**Band gaps across crystals that contain sulfur**

Tabulated are calculated band gaps (DD-r2SCANH, VASP) for 10 crystals that contain sulfur. Structures were relaxed beforehand with PBEsol. The mean atomic mass requires no calculation beyond the formula.

| crystal | structure | mean atomic mass (u) | band gap (eV) |
|---|---|---|---|
| MgZnS2 | P-4m2 | 38.45 | 4.6 |
| VCu3S4 | P-43m | 46.23 | 2.1 |
| KHS | Pmc2_1 | 24.06 | 6.2 |
| TaCu3S4 | P-43m | 62.48 | 3.1 |
| K3NaH4S4 | P1 | 22.71 | 6.1 |
| ZnCd3S4 | P-43m | 66.36 | 2.7 |
| LiHS | Pmc2_1 | 13.34 | 6.0 |
| NaHS | Pmc2_1 | 18.69 | 6.0 |
| KNa3H4S4 | P1 | 20.03 | 6.0 |
| AgHS | Pmc2_1 | 46.98 | 2.4 |

Band gap and mean atomic mass tend to move in opposite directions across the table. Compared with LiHS, KHS has a larger band gap, 6.2 eV against 6.0 eV, but a higher mean atomic mass, 24.06 u against 13.34 u. Extremes of band gap: KHS at 6.2 eV and VCu3S4 at 2.1 eV.